For 13 point defects in crystals that contain zirconium, the table gives the density of states near the Fermi level and distance to the site's neighbours, as calculated with r2SCAN in the unnamed code.

```
crystal,crystal structure,defect,DOS within 0.4 eV of the Fermi level (states/eV per atom),mean distance to neighbours (Å)
Zr4Hf,P-6m2,25% Y,0.973,3.32
ZrMo2,I4_1/amd,"Ti-doped, −0.8% biaxial strain in the (001) plane, cell of 24 atoms",0.586,3.14
ZrHfMo4,F-43m,6.25% W,0.532,2.68
ZrAg,P4/nmm,"Au-doped, cell of 32 atoms",0.521,3.13
ZrV2CN2,P3m1,12.5% S,0.439,2.44
Zr3InN2,P6_3/mmc,"O-doped, cell of 36 atoms",0.427,2.34
ZrTiSi2,P2_1/m,6.25% Al,0.361,2.69
Zr4HfTiN6,Cm,8.33% Se,0.321,2.51
ZrHfSbAs,P6_3mc,"Ti-doped, cell of 32 atoms",0.316,2.76
Zr2Hf3N5,R-3m,6.67% O,0.315,2.36
ZrHfH4,Imma,"Nb-doped, cell of 24 atoms",0.267,2.00
Zr2Hf2CN3,R3m,"B-doped, cell of 32 atoms",0.266,2.32
ZrHfCN,R3m,12.5% Pb,0.227,2.49
```

- The largest distance to the site's neighbours belongs to Zr4Hf with 25% Y, at 3.32 Å. The smallest belongs to Nb-doped ZrHfH4, at 2.00 Å.
- Crystals with a higher density of states near the Fermi level mostly have a larger distance to the site's neighbours as well.
- This does not hold for ZrV2CN2 with 12.5% S and Ti-doped ZrHfSbAs. The density of states near the Fermi level of ZrV2CN2 with 12.5% S, 0.439 states/eV per atom, exceeds the 0.316 states/eV per atom of Ti-doped ZrHfSbAs, but the distance to the site's neighbours of ZrV2CN2 with 12.5% S is smaller: 2.44 Å against 2.76 Å.